The formation energy and effective hole mass in the following table are calculated values. They were obtained with PBE in the unnamed plane-wave code for 10 crystals that contain sulfur.

```
crystal,structure,formation energy (eV/atom),hole mass (mₑ)
InAuS3,C2/c,-0.22,1.917
Na4SiGeS6,Cm,-0.93,1.589
InBiTeS2,Imm2,-0.24,1.313
Cs6TeSF2,Fm-3m,-1.62,1.059
NaTaS3,R3c,-0.95,0.929
RbKLa2S4,C2/m,-1.92,0.818
BaSnS3,P6_3/mmc,-1.03,0.630
Sc2B2S5O,C2,-1.35,0.602
Mg2Zn2Cd2Se5S,P3m1,-0.84,0.370
ZnBe3TeSe2S,Cm,-0.66,0.357
```

The formation energy ranges from -1.92 eV/atom for RbKLa2S4 to -0.22 eV/atom for InAuS3. The effective hole mass and the formation energy vary here without any evident relation to each other.